## Computed energy above the bulk, band gap, mean nearest-neighbour distance and ionisation energy for a set of sheets that contain yttrium

This table gives calculated energy above the bulk, band gap, mean nearest-neighbour distance and ionisation energy for 6 sheets that contain yttrium. The method is PBE+D3(BJ), and the program is GPAW.

| crystal | form | energy above the bulk (J/m²) | band gap (eV) | mean nearest-neighbour distance (Å) | ionisation energy (eV) |
|---|---|---|---|---|---|
| YIO | 2 layers | 0.305 | 3.485 | 2.61 | 6.24 |
| YScCl6 | single layer | 0.168 | 4.152 | 2.51 | 8.23 |
| YCl3 | 2 layers | 0.161 | 4.808 | 2.64 | 8.27 |
| YBr3 | 2 layers | 0.179 | 3.847 | 2.79 | 7.41 |
| Y2Se3 | 2 layers | 0.338 | 1.809 | 2.79 | 6.52 |
| YSbI6 | 2 layers | 0.212 | 2.654 | 3.02 | 6.17 |

Crystals with a larger band gap mostly have a higher ionisation energy as well. YIO and Y2Se3 go against the tendency. With 3.485 eV against 1.809 eV, the band gap of YIO is larger, while its ionisation energy, 6.24 eV, is lower than that of Y2Se3, 6.52 eV. YCl3 has the highest ionisation energy in the table, 8.27 eV, and YSbI6 has the lowest, at 6.17 eV.